Volume per atom and minimum direct gap for a set of crystals of space group Pm

For 9 crystals of space group Pm, the volume per atom and minimum direct gap below were computed with LDA using SIESTA 5.4.2.

| crystal | volume per atom (Å³) | minimum direct gap (eV) |
|---|---|---|
| Cd6HgPbSe8 | 28.704 | 0.87 |
| Ga8Te3Se3S2 | 24.851 | 0.48 |
| ZnCd2HgS4 | 22.880 | 0.86 |
| WTeSe | 22.292 | 0.93 |
| Mo4Te3Se5 | 21.615 | 0.89 |
| Al3Ga2InP6 | 20.825 | 1.42 |
| Mo4SeS7 | 17.190 | 1.31 |
| ZnAl2SnN4 | 11.693 | 1.03 |
| Si3Ge3N8 | 11.280 | 3.63 |

Crystals with a larger minimum direct gap mostly have a smaller volume per atom. The trend fails for Al3Ga2InP6 against ZnAl2SnN4. With the larger minimum direct gap (1.42 eV against 1.03 eV), Al3Ga2InP6 has the larger volume per atom (20.825 Å³ against 11.693 Å³). The largest volume per atom belongs to Cd6HgPbSe8 (28.704 Å³), the smallest to Si3Ge3N8 (11.280 Å³).